# Calculated elastic constant C12, Young's modulus and lattice parameter a of crystals of space group P3m1 that contain carbon

For 10 crystals of space group P3m1 that contain carbon, I ran PBEsol calculations in VASP and collected the elastic constant C12, Young's modulus and lattice parameter a in the table below.

| crystal | C12 (GPa) | Young's modulus (GPa) | a (Å) |
|---|---|---|---|
| V2WCN2 | 213.95 | 643.0 | 2.795 |
| Ta2WCN2 | 234.28 | 626.5 | 2.920 |
| Nb2WCN2 | 238.29 | 578.1 | 2.924 |
| Ta2VCN2 | 202.79 | 530.6 | 2.904 |
| Hf2NbC2N | 142.32 | 473.9 | 3.204 |
| Si3SnC4 | 101.50 | 348.8 | 3.197 |
| TaNbC | 158.99 | 328.8 | 3.103 |
| NbSi3C4 | 114.03 | 267.2 | 3.127 |
| SiPbC2 | 81.55 | 229.2 | 3.385 |
| Si7C | 63.97 | 147.8 | 3.635 |

There is a tendency for the elastic constant C12 to be higher where the Young's modulus is higher. An exception to this is V2WCN2 compared with Nb2WCN2. Its Young's modulus is higher (643.0 GPa against 578.1 GPa), and still its elastic constant C12 (213.95 GPa) is lower than that of Nb2WCN2 (238.29 GPa). Si7C sits at the low end with a Young's modulus of 147.8 GPa, and V2WCN2 at the high end with 643.0 GPa. Averaged over the 5 entries that contain nitrogen, the Young's modulus is 570.4 GPa. The remaining crystals average 264.4 GPa.